Here are mean nearest-neighbour distance and surface energy for 6 films with (11-20) faces. Every value was calculated with optB88-vdW, using SIESTA.

| crystal | crystal structure | film | mean nearest-neighbour distance (Å) | surface energy (J/m²) |
|---|---|---|---|---|
| NiCu(11-20) | R-3m | 6.2 Å | 2.423 | 2.524 |
| BaHfN2(11-20) | R3m | 5.5 Å | 2.142 | 1.139 |
| NaBiS2(11-20) | R-3m | 6.1 Å | 2.819 | 0.847 |
| Si3C(11-20) | P3m1 | 8.4 Å | 2.018 | 0.830 |
| MgPb3(11-20) | P-6m2 | 7.0 Å | 3.173 | 0.477 |
| CsSbF6(11-20) | R-3 | 7.6 Å | 2.092 | 0.238 |

The largest mean nearest-neighbour distance in the table belongs to MgPb3(11-20) at 3.173 Å, and the smallest to Si3C(11-20) at 2.018 Å. Mean nearest-neighbour distance and surface energy show no clear relation here.